We ran MACE-MPA-0 calculations in MACE 0.3.16 for 13 crystals of space group Pnma, and the table gives their transverse speed of sound, bulk modulus, volume per atom and formation energy.

```
crystal  transverse speed of sound (km/s)  bulk modulus (GPa)  volume per atom (Å³)  formation energy (eV/atom)
ZnSiO3                              4.837              233.44                  8.60                      -2.141
Nb3C2                               3.413              249.38                 12.53                      -0.361
BaGaBO4                             2.828               97.82                 13.10                      -2.555
Y2O3                                3.327              133.44                 13.18                      -3.588
CaSO3                               3.128               61.78                 14.29                      -2.286
CuBiO2                              1.455               78.47                 15.03                      -0.847
SrCaO2                              3.139               83.77                 16.27                      -2.875
HfNbSi                              3.132              169.02                 17.60                      -0.719
BaH2                                2.002               35.78                 18.34                      -0.564
Ba2CdO3                             2.181               70.40                 19.01                      -2.162
LaLuSe3                             1.946               54.98                 27.56                      -1.956
TlAgTe                              1.004               30.97                 29.42                      -0.241
CsBaBr3                             1.178               12.23                 43.79                      -2.210
```

There is a tendency for the bulk modulus to be higher in crystals whose transverse speed of sound is higher. Compare CaSO3 with CuBiO2. With 3.128 km/s, CaSO3 has a higher transverse speed of sound than CuBiO2 (1.455 km/s), and still its bulk modulus of 61.78 GPa is lower than that of CuBiO2, which is 78.47 GPa. The transverse speed of sound hardly differs between CaSO3 and HfNbSi, at 3.128 km/s and 3.132 km/s, while the bulk modulus is 61.78 GPa for CaSO3 and 169.02 GPa for HfNbSi. Averaged over the 4 crystals that contain barium, the bulk modulus is 54.06 GPa, against 121.69 GPa for the rest. The highest bulk modulus in the table belongs to Nb3C2, at 249.38 GPa. At the other end is CsBaBr3, with 12.23 GPa.